# Nitrogen vacancies in crystals that contain nitrogen and their outward shift of the neighbours, maximum shift of a host atom and density of states near the Fermi level

VASP calculations with r2SCAN supplied the outward shift of the neighbours, maximum shift of a host atom and density of states near the Fermi level of the 8 nitrogen vacancies in crystals that contain nitrogen tabulated below.

```
crystal,crystal structure,defect,mean outward shift of neighbours (Å),max. shift of a host atom (Å),DOS within 0.4 eV of the Fermi level (states/eV per atom)
ZrHf4N5,I4/m,"N vacancy (next to 4 Hf and 2 Zr), cell of 29 atoms",0.00,0.040,0.3
Hf4CN3,I4/mmm,"N vacancy (site 1 of 2), cell of 31 atoms",0.04,0.049,0.3
Zr6CN5,P-3m1,"N vacancy (site 3 of 3), cell of 35 atoms",0.05,0.061,0.3
Zr3N2,R-3c,"N vacancy, cell of 29 atoms",0.06,0.060,0.5
ZrHfCN,P3m1,"N vacancy, cell of 35 atoms",0.06,0.137,0.3
HfTiCN,R3m,"N vacancy, cell of 27 atoms",0.07,0.106,0.3
TiN,rock salt,"N vacancy, cell of 31 atoms",0.07,0.074,0.4
Hf4C3N,Pm-3m,"N vacancy, cell of 31 atoms",0.08,0.082,0.2
```

In this set the outward shift of the neighbours is largest for the N vacancy in Hf4C3N (0.08 Å) and smallest for the N vacancy in ZrHf4N5 (0.00 Å). Crystals with a larger maximum shift of a host atom tend to have a larger outward shift of the neighbours as well. Compared with the N vacancy in TiN, the N vacancy in ZrHfCN has a larger maximum shift of a host atom, 0.137 Å against 0.074 Å. Even so, its outward shift of the neighbours of 0.06 Å is smaller than that of the N vacancy in TiN, 0.07 Å. Split by whether they contain zirconium, the crystals give mean outward shifts of the neighbours of 0.04 Å for the 4 that do and 0.07 Å for the others.